Density of states near the Fermi level and substitution energy of silicon-doped crystals

The following table holds calculated density of states near the Fermi level and substitution energy for 12 silicon-doped crystals. We run all calculations with PBE in GPAW.

| crystal | crystal structure | defect | DOS within 0.4 eV of the Fermi level (states/eV per atom) | substitution energy (eV) |
|---|---|---|---|---|
| La6GaAs | P4/mmm | Si-doped, cell of 32 atoms | 1.188 | 1.036 |
| Cr2Al | I4/mmm | Si-doped, cell of 27 atoms | 0.791 | −0.361 |
| AlPtMo6 | Pm-3 | Si-doped, cell of 32 atoms | 0.671 | −0.354 |
| Ta3Sb | Pm-3n | Si-doped, cell of 32 atoms | 0.528 | −0.591 |
| MnPTe3 | – | Si-doped, sheet, cell of 30 atoms | 0.475 | −0.829 |
| BaRu2As2 | I4/mmm | Si-doped, cell of 25 atoms | 0.413 | 0.202 |
| Ti2AlC | P6_3/mmc | Si-doped, cell of 32 atoms | 0.389 | −0.395 |
| Al10WMo | P312 | Si-doped, cell of 36 atoms | 0.208 | 0.198 |
| LiBe2GePb | P4/nmm | Si-doped, cell of 30 atoms | 0.184 | −0.012 |
| In2Te2S | Cm | Si-doped, cell of 30 atoms | 0.169 | 1.190 |
| SrCuP | P6_3/mmc | Si-doped, cell of 24 atoms | 0.160 | 1.411 |
| ZrHfAl4C5 | R3m | Si-doped, cell of 33 atoms | 0.092 | −0.999 |

We find no clear link between density of states near the Fermi level and substitution energy in these data. Each defect is neutral, and its energy counts atoms exchanged with the pure elements.